# Formation energy and lattice parameter a: values for crystals of space group R3m that contain carbon

This table collects calculated formation energy and lattice parameter a for 14 crystals of space group R3m that contain carbon. All values come from r2SCAN+rVV10 calculations carried out in the unnamed code.

| crystal | formation energy (eV/atom) | a (Å) |
|---|---|---|
| GePb4C3 | 1.2018 | 3.87 |
| GeSn5C4 | 0.7149 | 3.67 |
| SiPbTeC | 0.5768 | 3.81 |
| TaSbC2 | 0.5070 | 3.39 |
| Si4Ge4Pb3C3 | 0.4974 | 3.34 |
| Si4Ge4Sn3C3 | 0.4129 | 3.29 |
| SnGeSiC | 0.2506 | 3.08 |
| Hf3Si4Ge4C3 | 0.1810 | 3.28 |
| Zr3Si4Ge4C3 | 0.1638 | 3.31 |
| Si4GeC3 | 0.0249 | 3.03 |
| Si5GeC4 | -0.0498 | 3.04 |
| NbSi6C7 | -0.2231 | 3.11 |
| Si6GeC7 | -0.2561 | 3.10 |
| Nb4CrCN4 | -1.0335 | 3.11 |

- At one end of the range stands GePb4C3, with a formation energy of 1.2018 eV/atom. At the other stands Nb4CrCN4, with -1.0335 eV/atom.
- A higher formation energy generally goes with a larger lattice parameter a in this table, with some exceptions.
- Compared with Nb4CrCN4, Si4GeC3 has the higher formation energy (0.0249 eV/atom against -1.0335 eV/atom) and yet the smaller lattice parameter a (3.03 Å against 3.11 Å).
- Among the entries, 3 crystals contain lead. Their mean formation energy is 0.7587 eV/atom, while that of the others is 0.0630 eV/atom.